The following table holds 9 single layers together with their energy above the bulk and work function, all calculated by me with optB88-vdW in SIESTA.

<table>
<tr><th>crystal</th><th>energy above the bulk (J/m²)</th><th>work function (eV)</th></tr>
<tr><td>FeCoO4</td><td>0.55</td><td>7.7</td></tr>
<tr><td>YCI</td><td>0.33</td><td>4.4</td></tr>
<tr><td>In2Te3</td><td>0.44</td><td>5.5</td></tr>
<tr><td>TiSnSe4</td><td>0.37</td><td>6.0</td></tr>
<tr><td>Ti2PTe2</td><td>0.39</td><td>5.1</td></tr>
<tr><td>NiSBr</td><td>0.43</td><td>5.5</td></tr>
<tr><td>VBr3</td><td>0.37</td><td>5.6</td></tr>
<tr><td>FeClO</td><td>0.31</td><td>6.7</td></tr>
<tr><td>TiCl3</td><td>0.38</td><td>5.3</td></tr>
</table>

No clear tendency links the energy above the bulk to the work function among these crystals. I find the largest work function for FeCoO4 (7.7 eV) and the smallest for YCI (4.4 eV).